**Calculated ionisation energy and minimum direct gap of films that contain silicon**

The ionisation energy and minimum direct gap shown here for 9 films that contain silicon come from HSE06@PBE calculations run in GPAW. For the structures, we relied on a prior relaxation with r2SCAN.

\begin{tabular}{lrrrr}
\hline
crystal & crystal structure & film & ionisation energy (eV) & minimum direct gap (eV) \\
\hline
Mg2Si(111) & antifluorite & 3.7 Å & 3.875 & 1.61 \\
SiGe(100) & Ama2 & 9.8 Å, H-capped & 4.824 & 1.60 \\
SiGe2Sn(110) & I-42d & 6.3 Å, H-capped & 4.995 & 2.03 \\
SiGe5(100) & I-4m2 & 4.0 Å, H-capped & 5.283 & 2.73 \\
Si2SnN4(010) & P2\_1/m & 7.6 Å & 6.411 & 1.13 \\
Si2N2O(010) & Cmc2\_1 & 5.5 Å & 7.239 & 4.25 \\
HfSiO4(010) & Cmmm & 16.4 Å & 8.312 & 3.41 \\
SiO2(100) & I4\_1/amd & 3.5 Å & 9.438 & 7.24 \\
SiGeO4(100) & Cmmm & 6.1 Å & 9.575 & 5.24 \\
\hline
\end{tabular}

The largest minimum direct gap in the table belongs to SiO2(100), at 7.24 eV, and the smallest minimum direct gap belongs to Si2SnN4(010), at 1.13 eV. Crystals with a higher ionisation energy tend to have a larger minimum direct gap as well.

Si2SnN4(010) doesn't follow this tendency: its ionisation energy is higher than that of Mg2Si(111) (6.411 eV against 3.875 eV), yet its minimum direct gap is smaller (1.13 eV against 1.61 eV). For the 4 crystals that contain oxygen, the mean minimum direct gap comes to 5.04 eV. The remaining crystals average 1.82 eV.